Crystals that contain cadmium: band gap, density, minimum optical phonon frequency and density of states near the Fermi level

The table below lists the band gap, density, minimum optical phonon frequency and density of states near the Fermi level of 15 crystals that contain cadmium, calculated with PBEsol in CP2K.

| crystal | structure | band gap (eV) | density (g/cm³) | min. optical phonon at Γ (cm⁻¹) | DOS within 0.2 eV of the Fermi level (states/eV per atom) |
|---|---|---|---|---|---|
| ZrCd2 | cubic Laves | 0.0 | 8.4 | 11 | 1.35 |
| BaCdPb2 | Amm2 | 0.0 | 7.4 | 33 | 0.44 |
| CdGeBiN | P3m1 | 0.0 | 7.2 | 47 | 0.22 |
| Cd2SeS | P4/mmm | 0.0 | 6.5 | 51 | 0.13 |
| CdSnS2 | P4/mmm | 0.0 | 5.5 | 58 | 0.19 |
| Cd2AgSn | F-43m | 0.0 | 8.5 | 60 | 0.50 |
| BaCdSi2 | Amm2 | 0.0 | 4.9 | 63 | 0.43 |
| Cd3P2 | P-3m1 | 0.0 | 6.3 | 69 | 0.19 |
| LiCdAuSn | F-43m | 0.0 | 9.4 | 87 | 0.26 |
| CdPd2Pt | C2/m | 0.0 | 13.7 | 92 | 0.89 |
| Li2TlCd | F-43m | 0.0 | 7.1 | 110 | 0.25 |
| LiCdPdSn | F-43m | 0.0 | 8.1 | 117 | 0.25 |
| Li2InCd | F-43m | 0.0 | 5.4 | 125 | 0.25 |
| LiCdPd2 | Heusler | 0.0 | 9.1 | 131 | 0.18 |
| Li2CdPt | F-43m | 0.0 | 8.5 | 137 | 0.30 |

No clear connection between the density and the minimum optical phonon frequency can be seen among these crystals.